Below are density of states near the Fermi level and density for 13 crystals that contain silicon. They come from calculations with AM05, carried out in SIESTA. The mean atomic mass column comes from the formulas, not from the calculations.

\begin{tabular}{lrrrr}
\hline
crystal & structure & mean atomic mass (u) & DOS within 0.2 eV of the Fermi level (states/eV per atom) & density (g/cm³) \\
\hline
ZrHfSiGe & P4/mmm & 92.61 & 0.244 & 8.0 \\
Pd3PtSi2Ge2 & Pm & 89.47 & 0.290 & 9.7 \\
PdPtSi2 & Pmn2\_1 & 89.42 & 0.230 & 10.1 \\
WSi2 & Fddd & 80.00 & 0.299 & 10.0 \\
HfSi2 & fluorite & 78.22 & 0.739 & 6.6 \\
CoPtSi2 & Pmn2\_1 & 77.55 & 0.232 & 9.8 \\
ZrHfSiC & P4/mmm & 77.45 & 0.184 & 8.2 \\
LiPtSi & half-Heusler & 76.70 & 0.436 & 8.3 \\
HfSi4Ge4C & R3m & 59.34 & 0.510 & 5.2 \\
SrAl2Si2 & P-3m1 & 39.55 & 0.146 & 3.0 \\
NiSi2 & fluorite & 38.29 & 0.289 & 4.9 \\
CaSi2 & R-3m & 32.08 & 0.285 & 2.4 \\
LiSi & Immm & 17.51 & 0.188 & 1.6 \\
\hline
\end{tabular}

HfSi2 has the highest density of states near the Fermi level here, at 0.739 states/eV per atom, and SrAl2Si2 the lowest, at 0.146 states/eV per atom. In this table I see no clear relation between density of states near the Fermi level and mean atomic mass. For the 4 entries that contain hafnium, the mean density of states near the Fermi level is 0.419 states/eV per atom. The remaining entries give 0.266 states/eV per atom. Pd3PtSi2Ge2 and NiSi2 are almost equal in density of states near the Fermi level, at 0.290 states/eV per atom and 0.289 states/eV per atom, but clearly apart in mean atomic mass, at 89.47 u and 38.29 u.